## Computed volume per atom, band gap and formation energy for crystals that contain aluminium

For 7 crystals that contain aluminium, the table gives the volume per atom, band gap and formation energy as calculated with WC in SIESTA.

| crystal | structure | volume per atom (Å³) | band gap (eV) | formation energy (eV/atom) |
|---|---|---|---|---|
| Cs2LiAlI6 | P4/mmm | 37.24 | 0.00 | -1.522 |
| AlGaCu2S4 | I-4 | 18.53 | 1.41 | -0.736 |
| AlGaAsN | P3m1 | 16.37 | 0.00 | -0.465 |
| Zn3Al | Cu3Au type | 14.24 | 0.00 | -0.019 |
| Al5GaN6 | P31m | 10.72 | 3.78 | -1.502 |
| LaLuAl2O6 | Imm2 | 10.48 | 4.31 | -3.448 |
| NbAlO4 | P2/c | 10.08 | 3.11 | -2.919 |

The volume per atom mostly decreases as the band gap increases: a larger band gap usually comes with a smaller volume per atom. The tendency does not hold for AlGaCu2S4 and Zn3Al. With a band gap of 1.41 eV, AlGaCu2S4 exceeds Zn3Al (0.00 eV) in this respect, but its volume per atom of 18.53 Å³ is larger than that of Zn3Al, which is 14.24 Å³.